## Crystals of two elements: elastic constant C12, maximum zone-centre phonon frequency without LO shift, shear modulus and transverse speed of sound

The elastic constant C12, maximum zone-centre phonon frequency without LO shift, shear modulus and transverse speed of sound shown here were obtained from PET-OMAD-S calculations in UPET for 11 crystals of two elements.

| crystal | C12 (GPa) | max. phonon at Γ, no LO shift (cm⁻¹) | shear modulus (GPa) | transverse speed of sound (km/s) |
|---|---|---|---|---|
| ZnTe (rock salt) | 27 | 85 | 21.83 | 1.8 |
| AgBr (rock salt) | 39 | 89 | 9.37 | 1.2 |
| TiB (rock salt) | 52 | 545 | 65.44 | 3.9 |
| LiAg2 (CdI2 type) | 59 | 373 | 29.87 | 2.0 |
| Al5W (P6_322) | 67 | 393 | 99.59 | 4.1 |
| WO3 (P6/mmm) | 86 | 960 | 111.15 | 4.2 |
| ZrH2 (I4/mmm) | 108 | 1250 | 22.70 | 2.0 |
| TaC (rock salt) | 129 | 563 | 156.31 | 3.3 |
| TiMo (CsCl type) | 136 | 273 | 17.51 | 1.5 |
| YPt3 (Cu3Au type) | 138 | 200 | 77.80 | 2.2 |
| Ge2B13 (R-3m) | 143 | 956 | 88.10 | 5.1 |

- Crystals with a higher shear modulus tended to have a higher transverse speed of sound as well.
- An exception to this was TaC: its shear modulus (156.31 GPa) was higher than that of Ge2B13 (88.10 GPa), but its transverse speed of sound (3.3 km/s) was lower than that of Ge2B13 (5.1 km/s).
- Of all the crystals in the table, Ge2B13 had the highest transverse speed of sound (5.1 km/s), and AgBr had the lowest transverse speed of sound (1.2 km/s).